Point defects in crystals that contain lithium: calculated gap between filled and empty levels and maximum atomic spin moment

The table contains 16 point defects in crystals that contain lithium. For each crystal it shows the gap between filled and empty levels and maximum atomic spin moment, calculated with PBEsol in GPAW.

| crystal | crystal structure | defect | gap between filled and empty levels (eV) | max. spin moment of an atom (μB) |
|---|---|---|---|---|
| LiAgCl2 | R-3m | Cl vacancy, cell of 27 atoms | 0.00 | 0.087 |
| LiCrPBr | P3m1 | Te-doped, cell of 36 atoms | 0.00 | 2.746 |
| LiBr | wurtzite | Li vacancy, cell of 35 atoms | 0.00 | 0.126 |
| NaLi2H3 | P-3m1 | Ca-doped, cell of 54 atoms | 0.00 | 0.119 |
| Li8TeS3 | Pm-3m | As-doped, cell of 48 atoms | 0.00 | 0.221 |
| SrLiTiH6 | F-43m | Sr vacancy, cell of 35 atoms | 0.00 | 0.277 |
| SrLi3GaTe4 | P-43m | Hg-doped, cell of 36 atoms | 0.00 | 0.047 |
| LiZnPS4 | I-4 | Zn-on-P antisite, cell of 35 atoms | 0.00 | 0.302 |
| LiIn2CuSe4 | I-4 | 12.5% Ti | 0.00 | 0.601 |
| LiGaSe2 | Pna2_1 | Br-doped, cell of 32 atoms | 0.02 | 0.198 |
| Li6ZnCl8 | Fm-3m | Cl vacancy (6-fold site), cell of 29 atoms | 0.02 | 0.015 |
| Li4PbSe2I2 | P4/mmm | 12.5% Sb | 0.09 | 0.186 |
| LiHS | Pmc2_1 | 12.5% Mn | 0.37 | 3.536 |
| Li3BS3 | Pnma | Ge-doped, cell of 28 atoms | 0.45 | 0.155 |
| Li3SbS3 | R-3 | Si-doped, cell of 28 atoms | 0.58 | 0.245 |
| LiCl | R-3m | Cl vacancy, +1% biaxial strain in the (111) plane, cell of 31 atoms | 1.04 | 0.015 |

Averaged over the 3 crystals that contain hydrogen, the maximum atomic spin moment is 1.311 μB. Averaged over the rest, it is 0.380 μB. In this table, the maximum atomic spin moment and the gap between filled and empty levels show no clear relation.